## Calculated degree of spin polarisation near the Fermi level, density of states near the Fermi level and net spin moment per atom for crystals that contain manganese

For 6 crystals that contain manganese the table gives degree of spin polarisation near the Fermi level, density of states near the Fermi level and net spin moment per atom, each value calculated at the PBE level with VASP 6.6.1.

| crystal | structure | degree of spin polarisation (%) | DOS within 0.2 eV of the Fermi level (states/eV per atom) | net moment per atom (μB) |
|---|---|---|---|---|
| RbMnTe2 | I-4m2 | 100.00 | 0.426 | 1.000 |
| MnCrC2O6 | R-3 | 100.00 | 0.340 | 0.100 |
| Mn2ZnAg | P4/mmm | 66.59 | 0.887 | 1.763 |
| MnPtO4 | Cmmm | 32.65 | 0.333 | 0.514 |
| MnFeB2 | Amm2 | 28.55 | 0.542 | 0.802 |
| Mn2Ni3 | Immm | 1.84 | 0.987 | 1.690 |

There is a tendency here: where the density of states near the Fermi level is higher, the net spin moment per atom is usually larger too. The tendency does not hold for every pair. MnCrC2O6 has the higher density of states near the Fermi level (0.340 states/eV per atom against 0.333 states/eV per atom for MnPtO4), yet its net spin moment per atom of 0.100 μB is smaller than that of MnPtO4, at 0.514 μB.